Table of volume per atom, minimum optical phonon frequency and elastic constant C11 for crystals that contain lead

We calculated the volume per atom, minimum optical phonon frequency and elastic constant C11 of 10 crystals that contain lead with PET-OMAD-S. The runs were done in UPET. The table shows the results.

```
crystal               volume per atom (Å³)  min. optical phonon at Γ (cm⁻¹)  C11 (GPa)
KPb3 (R-3m)                          32.14                              -36       23.6
Ge7Pb5 (P3)                          30.00                               23       63.4
YGaPb (half-Heusler)                 26.85                               93       53.5
CdPb3Se3S (R3m)                      26.11                               39       79.2
GePbP2 (I-42d)                       23.49                               31      104.3
Zn2Pb (antifluorite)                 22.78                              100       45.6
Y6SiPbC2 (P4/mmm)                    22.17                               75      189.2
GePb5C4 (P3m1)                       20.53                               22      113.8
Li4Au2SnPb (R3m)                     17.32                               35      101.5
GePbC2 (P-4m2)                       14.77                              122      268.6
```

Crystals with a higher elastic constant C11 mostly have a smaller volume per atom. Ge7Pb5 is an exception. Its elastic constant C11 is higher than that of Zn2Pb (63.4 GPa against 45.6 GPa). But its volume per atom is larger: 30.00 Å³ against 22.78 Å³. Y6SiPbC2 and Li4Au2SnPb are another exception. Y6SiPbC2 has the higher elastic constant C11 (189.2 GPa against 101.5 GPa), but its volume per atom is larger: 22.17 Å³ against 17.32 Å³. Split the table into the 3 crystals that contain carbon and the rest. The mean volume per atom is 19.16 Å³ for the first group and 25.53 Å³ for the second. If a phonon frequency in the table is negative, read it as imaginary. This means the structure is not stable in this form.